The following table gives calculated formation energy and lattice parameter a for 16 crystals of space group Pnma that contain boron. The calculations used PBE as implemented in VASP 6.6.1. The mean atomic mass is not a calculated result but follows directly from the chemical formula.

| crystal | formation energy (eV/atom) | a (Å) | mean atomic mass (u) |
|---|---|---|---|
| TiB | −0.838 | 6.12 | 29 |
| TaNiB2 | −0.635 | 6.04 | 65 |
| NbNiB2 | −0.619 | 6.05 | 43 |
| VNiB2 | −0.524 | 5.85 | 33 |
| TmNiB2 | −0.517 | 5.90 | 62 |
| CoB | −0.404 | 5.16 | 35 |
| TmMnB2 | −0.274 | 5.31 | 61 |
| VFeBC | −0.243 | 5.99 | 32 |
| Fe2NiB | −0.209 | 5.34 | 45 |
| NbMnBC | −0.174 | 6.33 | 43 |
| Cr2CoB2 | −0.123 | 5.28 | 37 |
| HoTmMnB2 | −0.101 | 6.51 | 82 |
| LaVB2 | −0.054 | 5.69 | 53 |
| PrVB2 | −0.042 | 5.60 | 53 |
| Tm2CrB2 | 0.033 | 6.79 | 82 |
| SrCo4B | 0.048 | 5.50 | 56 |

The lattice parameter a is largest for Tm2CrB2, with 6.79 Å, and smallest for CoB, with 5.16 Å. No consistent trend connects the mean atomic mass with the lattice parameter a in this table. Of the entries, 3 contain cobalt. Their lattice parameter a averages 5.31 Å, against 5.96 Å for the others. Replacing one element by the heavier members of its group does not change the lattice parameter a in a single direction: VNiB2 5.85 Å, NbNiB2 6.05 Å, TaNiB2 6.04 Å.